In the table, 11 point defects in crystals that contain aluminium appear with their defect formation energy and gap between filled and empty levels. Each value was calculated with PBEsol in Quantum ESPRESSO 7.5.

```
crystal     crystal structure                                                                              defect  defect formation energy (eV)  gap between filled and empty levels (eV)
Al2Ga2GeO8               C2/m                                 O vacancy (next to 1 Ga and 2 Ge), cell of 25 atoms                         4.420                                       2.5
AlGaO3                     Cm                                           O vacancy (site 4 of 6), cell of 29 atoms                         6.400                                       2.2
AlGa7P8                  P3m1                                   Al-on-Ga antisite (site 6 of 7), cell of 48 atoms                        -0.336                                       1.3
Al4Sb3As                   Cm                                                 Sb-on-As antisite, cell of 32 atoms                         0.473                                       0.9
AlGa2N3                  Imm2                                                        Ga vacancy, cell of 29 atoms                         7.562                                       0.4
AlGaIn2N4                P3m1                                   Al-on-Ga antisite (site 1 of 2), cell of 48 atoms                        -1.635                                       0.2
Al2InAsP2                Imm2                                                        In vacancy, cell of 29 atoms                         3.455                                       0.0
Al2In2PN3                  Pm  N vacancy (site 1 of 3), −2.4% biaxial strain in the (001) plane, cell of 31 atoms                        -1.140                                       0.0
AlInCu2O4                R-3m                                                        In vacancy, cell of 31 atoms                         5.214                                       0.0
AlP               zinc blende                                                  Al-on-P antisite, cell of 32 atoms                         5.657                                       0.0
AlGa2As2P                P3m1                                                   Cu interstitial, cell of 25 atoms                         1.744                                       0.0
```

Taking only the 3 crystals that contain oxygen, we obtained a mean gap between filled and empty levels of 1.6 eV, compared with 0.4 eV for all others. The defect formation energy did not follow the gap between filled and empty levels in any clear way here.

We treated the defects as neutral and referred their energies to the pure elements as the source and sink of atoms.